For 15 carbon vacancies, the outward shift of the neighbours, maximum shift of a host atom and density of states near the Fermi level were calculated with r2SCAN, using VASP, and the results are collected in the table.

```
crystal    crystal structure                                               defect  mean outward shift of neighbours (Å)  max. shift of a host atom (Å)  DOS within 0.4 eV of the Fermi level (states/eV per atom)
TaSiC2                   R3m  C vacancy (next to 3 Si and 1 Ta), cell of 27 atoms                                  −0.1                            0.4                                                      0.327
Ge2PbC3                 P3m1            C vacancy (site 2 of 3), cell of 23 atoms                                   0.2                            0.2                                                      0.202
ZrTa2C3               I4/mmm  C vacancy (next to 2 Ta and 4 Zr), cell of 29 atoms                                   0.1                            0.2                                                      0.284
Hf2TaC3                 Immm            C vacancy (site 2 of 2), cell of 29 atoms                                   0.1                            0.2                                                      0.208
HfTaC2                P4/mmm  C vacancy (next to 4 Hf and 2 Ta), cell of 31 atoms                                   0.1                            0.1                                                      0.254
TaNb3C4                Pm-3m           C vacancy (next to 6 Nb), cell of 31 atoms                                   0.1                            0.1                                                      0.356
Hf2CN                   R-3m                          C vacancy, cell of 27 atoms                                   0.1                            0.1                                                      0.239
Hf2NbCN2                P3m1                          C vacancy, cell of 23 atoms                                   0.1                            0.1                                                      0.308
Zr2AlC              P6_3/mmc                          C vacancy, cell of 31 atoms                                   0.1                            0.1                                                      0.427
Zr2Hf2CN3               R-3m                          C vacancy, cell of 31 atoms                                   0.1                            0.1                                                      0.281
Zr2HfCN2                P3m1                          C vacancy, cell of 23 atoms                                   0.1                            0.1                                                      0.285
Ta3NbC4               I4/mmm  C vacancy (next to 1 Nb and 5 Ta), cell of 31 atoms                                   0.0                            0.1                                                      0.308
Hf4CN3                 Pm-3m                          C vacancy, cell of 31 atoms                                   0.1                            0.1                                                      0.306
Nb2CN                   Imm2                          C vacancy, cell of 31 atoms                                   0.0                            0.0                                                      0.467
HfNbAlC                P-3m1           C vacancy (next to 6 Nb), cell of 31 atoms                                   0.0                            0.0                                                      0.441
```

In most pairs of crystals, the one with the higher density of states near the Fermi level has the smaller outward shift of the neighbours. Compare the C vacancy in Zr2AlC with the C vacancy in Ta3NbC4: although the C vacancy in Zr2AlC has the higher density of states near the Fermi level, 0.427 states/eV per atom as opposed to 0.308 states/eV per atom, its outward shift of the neighbours (0.1 Å) is larger than that of the C vacancy in Ta3NbC4 (0.0 Å). Splitting the table into the 5 crystals that contain niobium and the rest gives mean density of states near the Fermi level values of 0.376 states/eV per atom and 0.281 states/eV per atom.